We calculate the elastic constant C33, estimated Vickers hardness and transverse speed of sound of 11 crystals of space group R3m with MACE-MPA-0, running MACE 0.3.16, and collect the results in this table.

```
crystal	C33 (GPa)	estimated Vickers hardness (GPa)	transverse speed of sound (km/s)
Ga2In3AsN4	173.6	6	2.584
Al5SbAs4	133.1	5	2.890
Al7As3P4	166.0	6	3.692
Ga3In2N5	286.3	10	3.179
Ga2InB2Sb5	116.8	3	1.997
Al5B2As5P2	168.1	5	3.143
Si5Ge9	146.8	6	3.184
Al5As2P3	166.6	6	3.729
B5Sb2AsP2	276.6	9	3.457
GaIn4As2P3	112.0	4	2.313
Ge2SnC	158.8	5	2.376
```

Crystals with a higher estimated Vickers hardness mostly have a higher elastic constant C33 as well. The tendency does not hold for Si5Ge9 and Al5B2As5P2. Although Si5Ge9 has a higher estimated Vickers hardness (6 GPa, against 5 GPa for Al5B2As5P2), its elastic constant C33 of 146.8 GPa is lower than the 168.1 GPa of Al5B2As5P2. The table's highest elastic constant C33 belongs to Ga3In2N5 (286.3 GPa), its lowest to GaIn4As2P3 (112.0 GPa).